**The minimum direct gap, effective hole mass and mean nearest-neighbour distance of crystals of space group P-42m**

This table lists the minimum direct gap, effective hole mass and mean nearest-neighbour distance of 7 crystals of space group P-42m. All values were calculated with LDA in GPAW.

```
crystal     minimum direct gap (eV)  hole mass (mₑ)  mean nearest-neighbour distance (Å)
Al4Bi2SbAs                      0.4            0.09                                2.568
Al4SbAs2P                       0.6            0.25                                2.434
Ag2HgI4                         0.9            0.42                                2.761
Al2GaInN4                       2.1            0.50                                1.933
Cu2HgI4                         0.4            0.33                                2.591
Al2GaInP4                       1.5            0.27                                2.378
Al2GaBAs4                       1.0            0.18                                2.241
```

In this set, Ag2HgI4 has the largest mean nearest-neighbour distance: 2.761 Å. Al2GaInN4 lies at the other end, with 1.933 Å. Now compare mean nearest-neighbour distance and minimum direct gap. Crystals with a larger mean nearest-neighbour distance mostly have a smaller minimum direct gap. This is a tendency, not a strict rule. Here is a case that breaks the rule. Ag2HgI4 has a mean nearest-neighbour distance of 2.761 Å, Al4Bi2SbAs one of 2.568 Å. So the mean nearest-neighbour distance is larger for Ag2HgI4. Its minimum direct gap is 0.9 eV, though, and that is larger than 0.4 eV for Al4Bi2SbAs.